In this table you will find 10 films with (10-10) faces. I computed their surface energy and mean nearest-neighbour distance with PET-MAD-S 1.6, running UPET.

| crystal | crystal structure | film | surface energy (J/m²) | mean nearest-neighbour distance (Å) |
|---|---|---|---|---|
| InSb(10-10) | wurtzite | 15.9 Å | 0.40 | 2.81 |
| PdTe(10-10) | NiAs type | 10.8 Å | 0.42 | 2.76 |
| PdSb(10-10) | NiAs type | 10.6 Å | 0.71 | 2.70 |
| ZnTe(10-10) | wurtzite | 7.5 Å | 0.31 | 2.57 |
| Al3Pt2(10-10) | P-3m1 | 14.6 Å | 2.04 | 2.49 |
| Ti2AlC(10-10) | P6_3/mmc | 5.3 Å | 2.71 | 2.22 |
| TaNb2N3(10-10) | R32 | 8.8 Å | 3.36 | 2.14 |
| Hf2TiC3(10-10) | P-3m1 | 5.5 Å | 3.92 | 2.07 |
| AlAgO2(10-10) | R-3m | 6.7 Å | 2.64 | 1.90 |
| GaN(10-10) | wurtzite | 8.4 Å | 1.83 | 1.87 |

If I compare two crystals from the table, the one with the larger mean nearest-neighbour distance more often than not has the lower surface energy. Compare Ti2AlC(10-10) and GaN(10-10). The mean nearest-neighbour distance is 2.22 Å for Ti2AlC(10-10) and 1.87 Å for GaN(10-10), the surface energy 2.71 J/m² and 1.83 J/m². Here the crystal with the larger mean nearest-neighbour distance has the higher surface energy, contrary to the trend.